Calculations with PBEsol in VASP 6.6.1 gave the volume per atom and density of 12 crystals of three elements, which are listed here. The mean atomic mass in the table is taken from the chemical formula, not from the calculations.

\begin{tabular}{lrrrr}
\hline
crystal & structure & volume per atom (Å³) & mean atomic mass (u) & density (g/cm³) \\
\hline
MgAl2O4 & Imma & 9.3 & 20.32 & 3.614 \\
Mn3CuN & Pm-3m & 10.3 & 48.47 & 7.816 \\
IrMoO4 & P2\_1/c & 10.9 & 58.69 & 8.915 \\
TaNb5O15 & P1 & 12.7 & 42.16 & 5.512 \\
NbPO4 & Pna2\_1 & 13.0 & 31.31 & 3.999 \\
ScBiO3 & R3m & 14.5 & 60.39 & 6.936 \\
WSi3O8 & C2 & 16.4 & 33.01 & 3.342 \\
ZnGaSb & half-Heusler & 22.6 & 85.62 & 6.279 \\
Mg5PbS6 & P3m1 & 24.1 & 43.42 & 2.986 \\
In2AuSn2 & Aea2 & 24.4 & 132.81 & 9.037 \\
YScSb2 & P4/mmm & 26.7 & 94.35 & 5.864 \\
Pb4TeSe3 & R-3m & 29.6 & 149.16 & 8.369 \\
\hline
\end{tabular}

As a rule, though with exceptions, the crystals with a higher mean atomic mass also have a larger volume per atom. The tendency does not hold for IrMoO4 and WSi3O8. Although IrMoO4 has the higher mean atomic mass, 58.69 u compared with 33.01 u, its volume per atom of 10.9 Å³ is smaller than the 16.4 Å³ of WSi3O8. For the 6 crystals that contain oxygen, the mean volume per atom is 12.8 Å³. For the remaining crystals it is 22.9 Å³.